**Exercise: comparing effective electron mass and band gap across crystals of space group Imma**

We start from a table of 15 crystals of space group Imma. The columns give the effective electron mass and band gap, which were obtained from PBE calculations run in VASP.

```
crystal     electron mass (mₑ)  band gap (eV)
Pb2SeS                    0.16          0.369
HfSnS4                    0.18          0.347
MgZnSnO4                  0.21          0.849
Na2BiSbSe4                0.25          0.994
Si4Ge                     0.25          0.491
MgZnGeO4                  0.26          1.837
ScInCdO4                  0.26          1.839
Mg2SnO4                   0.30          2.548
MgZnSiO4                  0.33          2.959
AgBiI4                    0.41          0.987
SrHfO3                    0.59          3.996
SrTiO3                    0.61          1.877
Y2ZrHfO7                  0.70          3.064
YAlO3                     0.81          4.389
Li2PdP2O7                 3.44          0.906
```

Of all the crystals listed, Li2PdP2O7 has the largest effective electron mass, 3.44 mₑ, while Pb2SeS has the smallest, 0.16 mₑ. As a rule, band gap and effective electron mass move together in this table. A larger band gap tends to come with a larger effective electron mass, though not in every case. An exception appears with Mg2SnO4 and Li2PdP2O7. Although Mg2SnO4 has the larger band gap (2.548 eV against 0.906 eV), its effective electron mass of 0.30 mₑ is smaller than the 3.44 mₑ of Li2PdP2O7. In the sequence MgZnSiO4 0.33 mₑ, MgZnGeO4 0.26 mₑ, MgZnSnO4 0.21 mₑ, only one element is replaced by the next one down its group, and each step lowers the effective electron mass.

Measured band gaps are usually larger than those calculated with PBE.